The outward shift of the neighbours and defect formation energy in this table were calculated for 9 point defects in crystals that contain arsenic with PET-OMat-S. The calculations were run in UPET.

```
crystal     crystal structure                                                      defect  mean outward shift of neighbours (Å)  defect formation energy (eV)
Al2GaSbAs2               P3m1                                Ga vacancy, cell of 23 atoms                                -0.204                           2.8
GaIn3As2P2               Amm2           Ga-on-In antisite (site 2 of 2), cell of 32 atoms                                -0.135                          -0.2
Al2AsP                    R3m                          P-on-As antisite, cell of 64 atoms                                -0.067                          -0.3
Al2In4AsP5                 Pm                   P vacancy (site 2 of 5), cell of 23 atoms                                -0.066                           3.0
LiCrAsBr                 P3m1                                Cr vacancy, cell of 35 atoms                                 0.032                           0.9
AlInAsP                  P3m1  Al-on-P antisite (next to 3 Al and 1 In), cell of 36 atoms                                 0.130                           3.0
AlInSbAs                  R3m                         In-on-As antisite, cell of 28 atoms                                 0.141                           2.1
Mn2AsPS6                    –                         Mn vacancy, sheet, cell of 29 atoms                                 0.205                           1.4
As2Te3                      –                  Te-on-As antisite, sheet, cell of 30 atoms                                 0.219                           0.5
```

Of all entries, the Ga vacancy in Al2GaSbAs2 has the smallest outward shift of the neighbours at -0.204 Å, and the Te-on-As antisite in As2Te3 the largest at 0.219 Å. In this table, the outward shift of the neighbours and the defect formation energy show no clear relation to each other. A similar outward shift of the neighbours does not mean a similar defect formation energy here: the P-on-As antisite in Al2AsP and the P vacancy in Al2In4AsP5 have outward shifts of the neighbours of -0.067 Å and -0.066 Å, but defect formation energies of -0.3 eV and 3.0 eV. The defects are neutral, and their energies are given for atoms exchanged with the pure elements.